**Films that contain nickel: calculated density of states near the Fermi level and work function**

Here you find 12 films that contain nickel with their density of states near the Fermi level and work function, each calculated with r2SCAN in the unnamed code. The structures come from an earlier relaxation with PBEsol, not with the method used here.

| crystal | crystal structure | film | DOS within 0.2 eV of the Fermi level (states/eV per atom) | work function (eV) |
|---|---|---|---|---|
| HfNiSi2(100) | Pmn2_1 | 3.8 Å | 0.362 | 4.446 |
| Ni2AsP(11-20) | P-6m2 | 7.0 Å | 0.553 | 5.184 |
| Ni3Sn2(100) | Pnma | 14.1 Å | 0.672 | 4.593 |
| CoNiPd(11-20) | – | 8 Å, Pd at the surface | 0.810 | 4.424 |
| Ni2Cu3(10-11) | R-3m | 6.4 Å | 0.929 | 4.689 |
| NiRu(110) | P4/mmm | 9.0 Å | 1.407 | 4.871 |
| NiPd(110) | P4/mmm | 7.5 Å | 1.198 | 4.862 |
| NiPdSiGe(100) | Pmn2_1 | 6.9 Å | 0.411 | 4.626 |
| TiNi2Pt2Mo(010) | Cm | 6.8 Å | 0.997 | 4.488 |
| Ni4BiAs3(100) | Imm2 | 3.7 Å | 0.475 | 4.593 |
| TiNi4Mo(110) | C2/m | 5.0 Å | 1.152 | 4.396 |
| NiPtGe(100) | Pmmn | 5.6 Å | 0.539 | 4.935 |

The density of states near the Fermi level goes up and down with no clear dependence on the work function. The density of states near the Fermi level ranges from 0.362 states/eV per atom for HfNiSi2(100) up to 1.407 states/eV per atom for NiRu(110). With work functions of 4.446 eV and 4.424 eV, HfNiSi2(100) and CoNiPd(11-20) are close in work function, yet their densities of states near the Fermi level (0.362 states/eV per atom against 0.810 states/eV per atom) are clearly apart.